Minimum direct gap and formation energy across a set of crystals that contain scandium

The table lists minimum direct gap and formation energy for 8 crystals that contain scandium. All values were calculated with PBE+D3(BJ) in GPAW.

```
crystal,structure,minimum direct gap (eV),formation energy (eV/atom)
ScCl3,R-3,3.8,-2.279
KYScTaO6,P4mm,2.5,-3.077
Sc2TeSeS,R3m,1.3,-1.604
ScGaS3,P3m1,1.3,-1.413
ScB5N6,Amm2,1.2,-0.795
ScVAs2Br2,Pm,0.6,-0.767
ScVCl8,P2,0.6,-1.512
CaScH2N,P-6m2,0.6,-0.501
```

Crystals with a higher formation energy mostly have a smaller minimum direct gap. The tendency does not hold for every pair. For ScB5N6, the formation energy is higher than for ScVCl8 (-0.795 eV/atom and -1.512 eV/atom), but the minimum direct gap is larger (1.2 eV and 0.6 eV). Of all crystals in the table, CaScH2N has the highest formation energy, with -0.501 eV/atom. KYScTaO6 has the lowest, with -3.077 eV/atom.